Formation energy and density of states near the Fermi level for crystals that contain carbon

We calculated the formation energy and density of states near the Fermi level of 17 crystals that contain carbon. The method was PBE, and the program was CP2K. The results are in the table.

| crystal | structure | formation energy (eV/atom) | DOS within 0.2 eV of the Fermi level (states/eV per atom) |
|---|---|---|---|
| Nb5CN4 | I4/m | -0.95 | 0.383 |
| ZrHfCN | Pmn2_1 | -1.30 | 0.340 |
| Ta4VC5 | I4/mmm | -0.65 | 0.418 |
| TaNbCN | P4/mmm | -0.84 | 0.391 |
| TaSi2Ge2C | Imm2 | 0.29 | 0.320 |
| Nb3CN2 | P-6m2 | -0.93 | 0.407 |
| LaC2 | I4/mmm | -0.18 | 0.313 |
| TaW4CN4 | P-6m2 | -0.44 | 0.381 |
| Re6GeSnC2 | P4/mmm | 0.56 | 0.966 |
| Zr3NbC4 | R-3m | -0.87 | 0.268 |
| TaNb3C4 | C2/m | -0.64 | 0.358 |
| Hf2Ta3C5 | I4/mmm | -0.88 | 0.279 |
| Bi2TeC | Cm | 0.75 | 0.164 |
| Nb2SiC | R-3m | -0.45 | 0.677 |
| HfTa3P2C2 | P3m1 | -0.56 | 0.643 |
| Si4GeSnC4 | P3m1 | 0.33 | 0.140 |
| Nb2CN | C2/m | -0.86 | 0.360 |

The highest density of states near the Fermi level belonged to Re6GeSnC2. It came to 0.966 states/eV per atom. The lowest belonged to Si4GeSnC4, at 0.140 states/eV per atom. In these crystals, the density of states near the Fermi level did not follow the formation energy in any clear way.